### Density and volume per atom of crystals of two elements

Listed here are the density and volume per atom of 15 crystals of two elements. All values were obtained from PBE calculations run in the unnamed code.

| crystal | structure | density (g/cm³) | volume per atom (Å³) |
|---|---|---|---|
| TiSi2 | P6/mmm | 4.07 | 14.1 |
| CaSe | P6_3/mmc | 3.06 | 32.3 |
| B6C | R-3m | 2.34 | 7.8 |
| Cs3N | P6/mmm | 3.68 | 46.5 |
| LiS3 | Im-3m | 2.70 | 15.9 |
| LiBi3 | P4/mmm | 8.18 | 32.2 |
| WBi | NiAs type | 13.66 | 23.9 |
| Al4Cu | P6_3/mmc | 3.65 | 15.6 |
| TaAs3 | Pmmn | 9.00 | 18.7 |
| GaP2 | I4/mcm | 4.38 | 16.7 |
| RuSn3 | R-3m | 8.44 | 22.5 |
| YF4 | I4/mmm | 3.14 | 17.4 |
| Cs2Br3 | R-3c | 3.00 | 55.9 |
| KF | zinc blende | 1.83 | 26.3 |
| Sn3As | P6/mmm | 5.30 | 33.8 |

- No consistent tendency linking volume per atom to density can be made out from these data.
- Dividing the mean atomic mass in u by the volume per atom in Å³ and multiplying by 1.6605 gives the density in g/cm³.
- The lowest density is obtained for KF (1.83 g/cm³) and the highest density for WBi (13.66 g/cm³).
- The density of CaSe (3.06 g/cm³) and that of LiBi3 (8.18 g/cm³) differ clearly, even though their volume per atom is almost the same (32.3 Å³ and 32.2 Å³).